## Lattice parameter a, elastic constant C44 and Young's modulus of crystals of space group P-4m2 that contain sulfur

Below are lattice parameter a, elastic constant C44 and Young's modulus of 15 crystals of space group P-4m2 that contain sulfur. The values come from Stillinger-Weber calculations run in LAMMPS.

| crystal | a (Å) | C44 (GPa) | Young's modulus (GPa) |
|---|---|---|---|
| Hg6Te5S | 4.49 | 19 | 41.43 |
| Hg2TeS | 4.32 | 22 | 44.65 |
| Hg4TeSeS2 | 4.26 | 24 | 49.27 |
| Hg4Se3S | 4.26 | 24 | 53.46 |
| Hg2SeS | 4.22 | 26 | 56.99 |
| Cd6Te5S | 4.49 | 26 | 56.68 |
| Zn6Te5S | 4.22 | 27 | 63.17 |
| Zn6SeS5 | 3.86 | 27 | 68.37 |
| Hg6SeS5 | 4.17 | 28 | 62.08 |
| CdZnS2 | 4.00 | 32 | 87.01 |
| Cd2TeS | 4.32 | 33 | 67.05 |
| ZnCd2HgS4 | 4.06 | 33 | 83.32 |
| Zn2TeS | 4.08 | 38 | 90.18 |
| Cd4TeS3 | 4.21 | 38 | 82.23 |
| Cd2SeS | 4.20 | 41 | 89.14 |

As a rule, the elastic constant C44 is higher in crystals whose Young's modulus is higher. The tendency does not hold for CdZnS2 and Cd4TeS3. Despite a higher Young's modulus (87.01 GPa against 82.23 GPa), CdZnS2 has a lower elastic constant C44, 32 GPa against 38 GPa. For the 7 crystals that contain mercury, the mean Young's modulus comes to 55.89 GPa. The other crystals give 75.48 GPa. At the top of the Young's modulus range is Zn2TeS with 90.18 GPa. At the bottom is Hg6Te5S with 41.43 GPa.